For 8 films that contain copper, density of states near the Fermi level and work function were calculated with PBE+D3(BJ) using CP2K. The results are tabulated below. The crystal structures were relaxed beforehand with PBE.

```
crystal          crystal structure    film  DOS within 0.2 eV of the Fermi level (states/eV per atom)  work function (eV)
CuO(101)                  P4_2/mmc  10.2 Å                                                      0.586                 5.4
In4CuAg(100)                  I422  13.7 Å                                                      0.446                 3.9
LaAl3Cu(100)                  I4mm   6.5 Å                                                      0.615                 3.8
LuInCu2(110)               Heusler   7.0 Å                                                      0.605                 3.9
CuAuSn4Bi4(100)                 C2  13.2 Å                                                      0.450                 4.1
MgAl2Cu(001)                  Cmcm   3.6 Å                                                      0.830                 4.1
Cu3AuSn4(10-10)              P-3m1  11.0 Å                                                      0.471                 4.3
CuSe2(110)                    Pnnm   7.9 Å                                                      0.491                 5.1
```

The highest density of states near the Fermi level is found for MgAl2Cu(001) and the lowest density of states near the Fermi level for In4CuAg(100), at 0.830 states/eV per atom and 0.446 states/eV per atom. No clear link between the work function and the density of states near the Fermi level appears here.